### Data for crystals that contain oxygen: volume per atom and formation energy

For each of 10 crystals that contain oxygen, the table gives the volume per atom and formation energy as calculated with PBEsol in VASP.

| crystal | volume per atom (Å³) | formation energy (eV/atom) |
|---|---|---|
| Ca2SiO4 (P2_1/c) | 13.388 | -3.16 |
| La8Te3SO8 (P4/mmm) | 20.971 | -3.10 |
| TiAl2BiO6 (R3) | 10.302 | -2.51 |
| NbSiO4 (I4_1md) | 9.705 | -2.59 |
| Mg3ScGaO6 (R3m) | 11.503 | -2.77 |
| Hf2WSiO8 (Imm2) | 10.808 | -2.85 |
| KTi2AlO6 (Pmm2) | 13.470 | -2.77 |
| Hf2TiGeO8 (P-42m) | 10.128 | -3.07 |
| InCuO (Aem2) | 16.650 | -0.45 |
| BaAl2PbO6 (P4/mmm) | 11.198 | -2.27 |

Extremes of volume per atom: maximum 20.971 Å³ (La8Te3SO8), minimum 9.705 Å³ (NbSiO4). No clear relation between volume per atom and formation energy appears in this table.